# Calculated distance to the site's neighbours, maximum gap near the Fermi level and change in volume per atom for aluminium-doped crystals

Below are the distance to the site's neighbours, maximum gap near the Fermi level and change in volume per atom for 13 aluminium-doped crystals. All values come from rev-vdW-DF2 calculations that I ran in VASP 6.6.1.

\begin{tabular}{lrrrrr}
\hline
crystal & crystal structure & defect & mean distance to neighbours (Å) & max. gap near the Fermi level (eV) & change in volume (\%) \\
\hline
SiH & P-3m1 & Al-doped, cell of 36 atoms & 1.60 & 1.74 & 1.200 \\
BN & P-6m2 & Al-doped, cell of 36 atoms & 1.75 & 3.53 & 0.639 \\
PbO & P4/nmm & Al-doped, cell of 32 atoms & 1.84 & 1.56 & -2.427 \\
SiC & P-6m2 & Al-doped, cell of 36 atoms & 1.88 & 1.31 & -0.937 \\
GeSiC2 & P-6m2 & Al-doped, cell of 36 atoms & 1.90 & 1.06 & -0.686 \\
ZnCdH4O4 & P2/m & Al-doped, cell of 40 atoms & 1.94 & 1.92 & 0.821 \\
CdH2O2 & P-3m1 & Al-doped, +1\% biaxial strain in the (0001) plane, cell of 30 atoms & 1.97 & 1.24 & 0.435 \\
MgSnO3 & R3m & Al-doped, +2\% biaxial strain in the (0001) plane, cell of 35 atoms & 2.04 & 0.44 & -2.203 \\
GeSb2S4 & R3m & Al-doped, cell of 28 atoms & 2.23 & 0.43 & 1.527 \\
WMoS4 & P-6m2 & Al-doped, +1.6\% biaxial strain in the (0001) plane, cell of 24 atoms & 2.41 & 0.31 & -0.840 \\
Ga3InSe3S & P3m1 & Al-doped, cell of 32 atoms & 2.43 & 0.54 & 0.034 \\
SnCl2 & Pnma & Al-doped, cell of 24 atoms & 2.80 & 1.73 & 0.736 \\
GeBi2Te4 & R-3m & Al-doped, cell of 28 atoms & 2.94 & 0.28 & -0.617 \\
\hline
\end{tabular}

In general, a larger maximum gap near the Fermi level goes with a smaller distance to the site's neighbours in this set, with some exceptions. One exception is Al-doped SnCl2: its maximum gap near the Fermi level is larger than that of Al-doped GeSiC2 (1.73 eV against 1.06 eV), yet its distance to the site's neighbours is larger (2.80 Å against 1.90 Å). A close match in maximum gap near the Fermi level does not mean a close match in distance to the site's neighbours. Al-doped SiH (1.74 eV) and Al-doped SnCl2 (1.73 eV) show this, with distances to the site's neighbours of 1.60 Å and 2.80 Å. The maximum gap near the Fermi level ranges from 0.28 eV for Al-doped GeBi2Te4 to 3.53 eV for Al-doped BN.